**Fluorine-doped crystals: gap between filled and empty levels and maximum atomic spin moment**

Using VASP with PBEsol, the gap between filled and empty levels and maximum atomic spin moment were calculated for 12 fluorine-doped crystals. The table below shows what came out.

```
crystal	crystal structure	defect	gap between filled and empty levels (eV)	max. spin moment of an atom (μB)
C	–	F-doped, sheet, cell of 32 atoms	0.00	0.11
NaCrO2	R-3m	F-doped, cell of 28 atoms	0.18	3.06
ZrHf3O8	Amm2	F-doped, cell of 24 atoms	0.00	0.28
SbAsO4	–	F-doped, sheet, cell of 24 atoms	0.60	0.23
V2Mn2O7	C2/m	F-doped, cell of 33 atoms	0.00	4.19
MnP2O6	P-31m	F-doped, cell of 27 atoms	0.00	4.32
Sr2GeO4	Ama2	F-doped, cell of 42 atoms	0.63	0.22
TiO2	C2	F-doped, cell of 24 atoms	0.00	0.28
NaNO2	Imm2	F-doped, cell of 32 atoms	0.86	0.46
SiGeO4	P2_1	F-doped, cell of 24 atoms	0.76	0.34
CeO2	fluorite	F-doped, cell of 24 atoms	0.00	0.14
LiAsO3	R-3	F-doped, cell of 40 atoms	0.30	0.26
```

The maximum atomic spin moment spans a range from 0.11 μB for F-doped C up to 4.32 μB for F-doped MnP2O6. These are the smallest and largest values in the table. Sorting the crystals by gap between filled and empty levels does not bring any order into the maximum atomic spin moment. In this table, the two properties are not clearly related.